The values below are calculated with PBE0@PBE in GPAW and cover the minimum direct gaps of 11 crystals that contain silver. A relaxation with PBE provides the crystal structures used here. Unlike the other columns, the mean atomic mass comes directly from the formula rather than from the calculations.

| crystal | mean atomic mass (u) | minimum direct gap (eV) |
|---|---|---|
| LiAgF2 (R-3m) | 38 | 5.7 |
| LiAgBrCl (P4/mmm) | 58 | 5.1 |
| KAgGeF6 (F-43m) | 37 | 5.1 |
| TaNbAg2O6 (R3) | 59 | 4.8 |
| AgPbOF (P4/nmm) | 88 | 2.8 |
| Ag2PbO2 (C2/c) | 91 | 3.4 |
| ZnAg2SiSe4 (I-4) | 78 | 2.4 |
| Li2AgBr3 (C2/m) | 60 | 4.9 |
| TaAgS3 (R3c) | 77 | 2.6 |
| LuAgO2 (R-3m) | 79 | 4.2 |
| Na2Ag2BrCl3 (Pmm2) | 56 | 4.5 |

Crystals with a larger minimum direct gap tend to have a lower mean atomic mass, although the trend is not strict. Compared with ZnAg2SiSe4, Ag2PbO2 has a larger minimum direct gap (3.4 eV against 2.4 eV) but a higher mean atomic mass (91 u against 78 u), contrary to the trend. Another exception involves Li2AgBr3 and Na2Ag2BrCl3. The minimum direct gap of Li2AgBr3 is larger, at 4.9 eV compared with 4.5 eV, but its mean atomic mass of 60 u is higher than the 56 u of Na2Ag2BrCl3.